The following table holds calculated values of the formation energy and lattice parameter a for 12 crystals of space group Fm-3m that contain chlorine. The calculations were done with PET-OMAD-S in UPET.

```
crystal     formation energy (eV/atom)  a (Å)
K2SnCl6                        −1.5089   9.95
Rb2NbCl6                       −1.6737   9.95
Rb2WCl6                        −1.3889   9.85
Cs2SnCl6                       −1.5894  10.35
Rb2TlBiCl6                     −1.3957  11.28
Rb2PbCl6                       −1.3422  10.21
K2AgSbCl6                      −1.2439  10.49
Rb2ScTlCl6                     −1.8700  10.88
Na6CdCl8                       −1.6997  11.22
Rb2TlSbCl6                     −1.3462  11.16
K2WCl6                         −1.3612   9.67
Cs2WCl6                        −1.4299  10.12
```

The largest lattice parameter a in the table is found for Rb2TlBiCl6 (11.28 Å), and the smallest for K2WCl6 (9.67 Å). When the crystals are compared by lattice parameter a and by formation energy, no clear connection between the two is found.